## Table of Fermi velocity and density for crystals of space group R-3m

We calculated the Fermi velocity and density of 14 crystals of space group R-3m with PBEsol in GPAW, and the table summarizes the results. The mean atomic mass is included for reference. It is fixed by the formula, not computed.

\begin{tabular}{lrrr}
\hline
crystal & mean Fermi velocity (×10⁵ m/s) & density (g/cm³) & mean atomic mass (u) \\
\hline
MnFe3 & 2.729 & 8.5 & 56 \\
Sc2C & 1.879 & 3.3 & 34 \\
MgAu & 10.537 & 9.9 & 111 \\
Al2BiP & 9.909 & 6.0 & 73 \\
YHfC2 & 6.013 & 8.7 & 73 \\
Y2C & 2.271 & 4.7 & 63 \\
CdNiTe2 & 6.227 & 8.0 & 107 \\
PtTe & 8.171 & 12.0 & 161 \\
TiVC2 & 4.127 & 5.5 & 31 \\
Zr2SiC & 5.781 & 5.9 & 56 \\
PtRu & 4.395 & 17.4 & 148 \\
AlIn & 13.509 & 5.6 & 71 \\
NiPd & 2.955 & 10.8 & 83 \\
GeBiTe2 & 9.844 & 7.8 & 134 \\
\hline
\end{tabular}

Of all the crystals listed, PtRu has the highest density, at 17.4 g/cm³. The lowest value belongs to Sc2C, at 3.3 g/cm³. The mean atomic mass and the density tend to go together in this table: a higher mean atomic mass usually comes with a higher density. Compare Al2BiP with MnFe3. Although Al2BiP has the higher mean atomic mass (73 u versus 56 u), its density of 6.0 g/cm³ is lower than the 8.5 g/cm³ of MnFe3. Even though its atoms are heavier, Al2BiP ends up less dense than MnFe3. The reason is that each atom in Al2BiP takes up more room, 20.487 Å³ compared with 10.872 Å³. The same kind of deviation appears when GeBiTe2 is compared with YHfC2. The mean atomic mass is higher for GeBiTe2 than for YHfC2, at 134 u and 73 u respectively, whereas the density is lower for GeBiTe2 than for YHfC2, at 7.8 g/cm³ against 8.7 g/cm³. Density is mean atomic mass over volume per atom. For GeBiTe2 the mean atomic mass is higher than for YHfC2, but the volume per atom is larger too, 28.471 Å³ against 13.857 Å³, and this is what makes GeBiTe2 the less dense crystal. Averaged over the 5 crystals that contain carbon, the density is 5.6 g/cm³. For the remaining crystals the mean is 9.6 g/cm³.